Calculated band gaps of crystals of space group Fd-3m

The table covers 6 crystals of space group Fd-3m. Their band gaps were obtained from calculations with PBEsol in ABINIT. Before these calculations, all structures were relaxed with PBE. Mean atomic masses are taken from the chemical formula, not calculated. Compared with measurement, PBEsol band gaps are usually too small.

```
crystal	mean atomic mass (u)	band gap (eV)
CsOs2S6	78.4	0.000
RbOs2S6	73.1	0.000
In2Ge2O7	44.3	0.983
NbVC2	42.0	0.000
Ga2Ge2O7	36.1	0.758
Si3N4	20.0	3.205
```

Mean atomic mass and band gap mostly move in opposite directions in this set. In2Ge2O7 and NbVC2 do not follow this: In2Ge2O7 has the higher mean atomic mass (44.3 u against 42.0 u), but its band gap is larger (0.983 eV against 0.000 eV).